Reading a table of mean nearest-neighbour distance and effective hole mass for crystals that contain cadmium

Each row of the table is one of 10 crystals that contain cadmium, and the columns give the mean nearest-neighbour distance and effective hole mass. These values were obtained by calculation with PBEsol in VASP 6.6.1.

| crystal | structure | mean nearest-neighbour distance (Å) | hole mass (mₑ) |
|---|---|---|---|
| MgZnCd2Te4 | P-4m2 | 2.7398 | 0.2 |
| Cd5Se2S3 | Cm | 2.5472 | 0.2 |
| Zn5CdTe5Se | P3m1 | 2.6016 | 0.2 |
| Mg3Zn3CdHg5S12 | P31m | 2.4266 | 0.3 |
| Na2Cd3Se2S2 | Cmm2 | 2.6199 | 0.4 |
| Mg3Zn2CdS6 | P3m1 | 2.3894 | 0.6 |
| Mg4CdS5 | I-4m2 | 2.4534 | 0.7 |
| Sc2Zn2CdO6 | R3m | 2.0218 | 1.0 |
| CdF2 | P3_121 | 2.2123 | 1.7 |
| Li2CdSiO4 | Pmn2_1 | 1.7898 | 2.0 |

For mean nearest-neighbour distance, the table runs from 1.7898 Å for Li2CdSiO4 up to 2.7398 Å for MgZnCd2Te4. A crystal with a larger effective hole mass will, more often than not, have a smaller mean nearest-neighbour distance. Na2Cd3Se2S2 and Cd5Se2S3 run against this tendency. Na2Cd3Se2S2 has the larger effective hole mass of the two (0.4 mₑ and 0.2 mₑ), while its mean nearest-neighbour distance is larger (2.6199 Å and 2.5472 Å).

It is worth remembering that not all of these crystals may be possible to make. Calculations like these cannot tell us that, and some exist only on paper.